Crystals that contain cobalt: Poisson's ratio, Debye temperature, longitudinal speed of sound and density

Here we compare 19 crystals that contain cobalt by their Poisson's ratio, Debye temperature, longitudinal speed of sound and density. All values come from calculations with PET-OMat-S in UPET.

| crystal | Poisson's ratio | elastic Debye temperature (K) | longitudinal speed of sound (km/s) | density (g/cm³) |
|---|---|---|---|---|
| CoAu3 (Cu3Au type) | 0.4268 | 148.8 | 3.1 | 16.309 |
| Co2NiPt (P3m1) | 0.3089 | 388.7 | 5.1 | 12.496 |
| Co2Cu2Pt (R3m) | 0.3112 | 367.1 | 4.9 | 11.680 |
| CoIrSiGe (P2_1) | 0.3201 | 317.5 | 4.4 | 10.980 |
| CoPt2RuSi4 (Pm) | 0.3028 | 405.8 | 5.5 | 9.786 |
| NbCo2Ag (Pm-3m) | 0.3543 | 319.6 | 4.9 | 9.291 |
| Co4Ni3Cu5 (Pmm2) | 0.3295 | 410.0 | 5.5 | 9.000 |
| CoCu3 (Cmmm) | 0.3286 | 380.2 | 5.1 | 8.971 |
| CoCu (Pmm2) | 0.3287 | 402.1 | 5.4 | 8.970 |
| TaAl2Co3 (Cm) | 0.3337 | 378.5 | 5.3 | 8.778 |
| Mn2CoNi5 (Pmmm) | 0.2796 | 473.5 | 5.8 | 8.547 |
| TaAl2Co (Fmmm) | 0.3896 | 275.2 | 4.7 | 8.230 |
| Al6CoRh2Ru3 (Cmmm) | 0.2677 | 516.0 | 6.5 | 7.617 |
| Mn2CoSi (F-43m) | 0.2696 | 587.3 | 7.1 | 7.332 |
| CoNiB2 (P2_1/m) | 0.3058 | 682.9 | 7.7 | 7.308 |
| Co2P (antifluorite) | 0.2814 | 581.4 | 7.2 | 7.218 |
| InCo2CuO4 (C2/m) | 0.3079 | 463.0 | 5.9 | 6.788 |
| Co2Ni2Si3Ge (Pm) | 0.3190 | 464.5 | 6.2 | 6.614 |
| Ti4CoNiCu2 (P2_1/m) | 0.3144 | 413.4 | 5.7 | 6.518 |

The lowest density belongs to Ti4CoNiCu2 (6.518 g/cm³), the highest density to CoAu3 (16.309 g/cm³). The longitudinal speed of sound and the density tend to move in opposite directions: a higher longitudinal speed of sound usually comes with a lower density. CoPt2RuSi4 runs against this tendency: its longitudinal speed of sound is higher than that of TaAl2Co (5.5 km/s against 4.7 km/s), yet its density is higher (9.786 g/cm³ against 8.230 g/cm³). Compare Mn2CoSi with Ti4CoNiCu2 as well. Here the higher longitudinal speed of sound belongs to Mn2CoSi (7.1 km/s, while Ti4CoNiCu2 has 5.7 km/s), and still Mn2CoSi shows a higher density, namely 7.332 g/cm³ against 6.518 g/cm³. If we average over the 3 crystals that contain platinum, we obtain a density of 11.321 g/cm³. The remaining crystals give 8.654 g/cm³.